## The density and formation energy of crystals of three elements as calculated

I used SIESTA 5.4.2 with LDA to calculate the density and formation energy of 12 crystals of three elements. The table collects the results.

```
crystal	structure	density (g/cm³)	formation energy (eV/atom)
Ba2PbSb2	Cmc2_1	6.54	-0.8697
Sn2PbO3	P4/nmm	7.65	-1.4539
PdPtS4	P2/m	7.36	-0.5663
Ni3PdGe4	Pm	8.79	-0.3458
Hf2BO	R-3m	12.95	-1.8619
Pd4SeO3	I-42m	8.22	-0.4997
In2BiSb	P-4m2	6.54	-0.0214
CaSnO3	P4mm	5.21	-2.4241
CsK2Cl3	C2/m	3.23	-2.2384
HfPtSe4	C2/m	8.82	-0.7739
Cs2Mg5Sn3	I4/mmm	4.20	-0.3191
ZnGa2Se4	I-4	5.41	-0.6145
```

Knowing the density of a crystal in this table tells little about its formation energy.

Because LDA usually underestimates volumes slightly, the densities given here are likely slightly above measured values.